**Crystals that contain nickel: net spin moments per atom**

Calculations with PBEsol in SIESTA 5.4.2 gave the net spin moments per atom of 7 crystals that contain nickel, which are listed in the table. The structures used here had first been relaxed with PBE. The mean atomic mass in the table was not a result of the calculations but followed from the formula.

| crystal | mean atomic mass (u) | net moment per atom (μB) |
|---|---|---|
| InCo4Ni2Sb (R-3m) | 74 | 0.695 |
| HfCoNi (P-4m2) | 99 | 0.144 |
| MnFeNi3Pd3 (Amm2) | 76 | 1.207 |
| MnFe2CoNi8 (Pmm2) | 58 | 1.307 |
| BaCoNiAs2 (I-4m2) | 81 | 0.185 |
| Fe3Co2Ni (P-3m1) | 57 | 2.111 |
| Fe2Ni3 (C2/m) | 58 | 1.439 |

The net spin moment per atom ranged from 0.144 μB for HfCoNi to 2.111 μB for Fe3Co2Ni. Where the mean atomic mass was higher, the net spin moment per atom was mostly smaller. An example that did not follow was MnFeNi3Pd3 against InCo4Ni2Sb. The mean atomic mass was 76 u for MnFeNi3Pd3 and 74 u for InCo4Ni2Sb, yet the net spin moment per atom of MnFeNi3Pd3 (1.207 μB) was larger than that of InCo4Ni2Sb (0.695 μB). Averaged over the 4 crystals that contain iron, the net spin moment per atom was 1.516 μB. For the remaining crystals the mean was 0.341 μB. MnFe2CoNi8 and Fe3Co2Ni showed that a similar mean atomic mass (58 u against 57 u) need not mean a similar net spin moment per atom: they had 1.307 μB and 2.111 μB.